# Results for films with (11-20) faces: mean nearest-neighbour distance and surface energy

This table holds the mean nearest-neighbour distance and surface energy of 10 films with (11-20) faces. All values were computed in UPET at the PET-OMat-S level.

| crystal | crystal structure | film | mean nearest-neighbour distance (Å) | surface energy (J/m²) |
|---|---|---|---|---|
| In2Bi(11-20) | P6_3/mmc | 5.5 Å | 3.20 | 0.30 |
| K4HgP2(11-20) | R-3m | 5.6 Å | 2.87 | 0.21 |
| InAgAu3(11-20) | P3m1 | 6.9 Å | 2.79 | 0.63 |
| FePt(11-20) | R-3m | 5.4 Å | 2.61 | 2.04 |
| LiGaTe2(11-20) | R3m | 6.5 Å | 2.59 | 0.20 |
| KGdO2(11-20) | R-3m | 5.2 Å | 2.38 | 1.06 |
| Al3GaInP5(11-20) | R3m | 7.8 Å | 2.37 | 0.74 |
| TiNiSi4(11-20) | R-3m | 5.5 Å | 2.35 | 1.44 |
| MgSc2N(11-20) | P6_3/mmc | 6.4 Å | 2.31 | 1.12 |
| NbN(11-20) | WC type | 14.8 Å | 2.19 | 2.72 |

No crystal here has a mean nearest-neighbour distance above that of In2Bi(11-20), which is 3.20 Å, and none has one below that of NbN(11-20), which is 2.19 Å. On the whole, the mean nearest-neighbour distance falls as the surface energy rises: where the surface energy is higher, the mean nearest-neighbour distance tends to be smaller. One case against the tendency: FePt(11-20) has a surface energy of 2.04 J/m² and Al3GaInP5(11-20) one of 0.74 J/m², but the mean nearest-neighbour distance of FePt(11-20) (2.61 Å) is larger than that of Al3GaInP5(11-20) (2.37 Å).